## The energy above the bulk, electron affinity and minimum direct gap of sheets that contain selenium compared

Here we look at 8 sheets that contain selenium. Their energy above the bulk, electron affinity and minimum direct gap, given in the table, come from calculations with PBE+D3 carried out in CP2K.

| crystal | form | energy above the bulk (J/m²) | electron affinity (eV) | minimum direct gap (eV) |
|---|---|---|---|---|
| In2SeS | 2 layers | 0.298 | 4.64 | 1.121 |
| BiSbTe2Se | single layer | 0.354 | 4.50 | 1.096 |
| InSe | 2 layers | 0.300 | 4.69 | 0.985 |
| GaSe | 4 layers | 0.300 | 4.21 | 0.951 |
| Sb2Se3 | single layer | 0.359 | 4.88 | 0.924 |
| SnSe2 | 4 layers | 0.353 | 5.56 | 0.881 |
| InBiSe3 | single layer | 0.350 | 5.11 | 0.660 |
| Bi2Se2S | 2 layers | 0.375 | 5.32 | 0.561 |

- If we order the crystals by electron affinity, the minimum direct gap mostly decreases along the list, so a larger electron affinity tends to come with a smaller minimum direct gap.
- One exception is In2SeS compared with GaSe. Its electron affinity of 4.64 eV exceeds the 4.21 eV of GaSe, while its minimum direct gap of 1.121 eV is larger than the 0.951 eV of GaSe.
- The electron affinity is largest for SnSe2, at 5.56 eV, and smallest for GaSe, at 4.21 eV.